Densities of states near the Fermi level of crystals of three elements from calculation

Using VASP 6.6.1 with MS2, we calculated the densities of states near the Fermi level of 12 crystals of three elements, and the results are collected in the table. Geometries come from an earlier relaxation with rev-vdW-DF2. Values of mean atomic mass follow from the formula alone.

```
crystal,DOS within 0.2 eV of the Fermi level (states/eV per atom),mean atomic mass (u)
Ga2Pb2Te5 (P-3m1),0.38,132.43
GePb5C4 (R3m),0.19,115.67
GaPbTe (R-3m),0.52,134.84
Ga2TeSe2 (R3m),0.28,85.00
PtWS4 (P2/m),0.46,84.53
MoPbSe4 (P3m1),0.68,103.17
BSbN2 (Pmmn),0.23,40.15
NbReTe4 (P-6m2),0.80,131.59
PtWTe4 (P2/m),0.59,148.22
ReMoSe4 (P-6m2),0.55,99.67
InPbTe (R-3m),0.20,149.87
TaNbTe4 (P-6m2),0.95,130.71
```

No clear relation between mean atomic mass and density of states near the Fermi level appears in this table.